The table lists the change in volume per atom, distance to the site's neighbours and maximum atomic spin moment of 8 point defects in crystals that contain tellurium. We calculate all values with rVV10 in the unnamed plane-wave code.

```json
[
  {"crystal": "Bi2Te3", "crystal structure": "R-3m", "defect": "Mn-doped, cell of 35 atoms", "change in volume (%)": -2.13, "mean distance to neighbours (Å)": 2.893, "max. spin moment of an atom (μB)": 3.92},
  {"crystal": "Sb2Te2Se", "crystal structure": "R-3m", "defect": "Mn-doped, cell of 35 atoms", "change in volume (%)": -1.55, "mean distance to neighbours (Å)": 2.781, "max. spin moment of an atom (μB)": 3.83},
  {"crystal": "MnGe2Te4", "crystal structure": "R-3m", "defect": "Sn-doped, cell of 28 atoms", "change in volume (%)": 2.34, "mean distance to neighbours (Å)": 2.990, "max. spin moment of an atom (μB)": 3.25},
  {"crystal": "GeBi2Te4", "crystal structure": "R-3m", "defect": "Mo-doped, cell of 28 atoms", "change in volume (%)": -1.78, "mean distance to neighbours (Å)": 2.901, "max. spin moment of an atom (μB)": 2.30},
  {"crystal": "V2Mo2Te7Se", "crystal structure": "P3m1", "defect": "25% Fe", "change in volume (%)": -0.76, "mean distance to neighbours (Å)": 2.632, "max. spin moment of an atom (μB)": 1.78},
  {"crystal": "GeSb2Te4", "crystal structure": "R3m", "defect": "W-doped, cell of 28 atoms", "change in volume (%)": -1.37, "mean distance to neighbours (Å)": 2.847, "max. spin moment of an atom (μB)": 1.74},
  {"crystal": "V3WTe4S4", "crystal structure": "P3m1", "defect": "25% I", "change in volume (%)": 0.68, "mean distance to neighbours (Å)": 2.704, "max. spin moment of an atom (μB)": 0.78},
  {"crystal": "WMo3Te6Se2", "crystal structure": "P3m1", "defect": "Sb-doped, cell of 48 atoms", "change in volume (%)": 1.92, "mean distance to neighbours (Å)": 2.903, "max. spin moment of an atom (μB)": 0.10}
]
```

- Sn-doped MnGe2Te4 has the largest distance to the site's neighbours in the table (2.990 Å), and V2Mo2Te7Se with 25% Fe has the smallest distance to the site's neighbours (2.632 Å).
- In this set, the distance to the site's neighbours does not follow the change in volume per atom in any evident way.
- The 3 crystals that contain germanium have a mean distance to the site's neighbours of 2.913 Å, and the remaining ones a mean distance to the site's neighbours of 2.783 Å.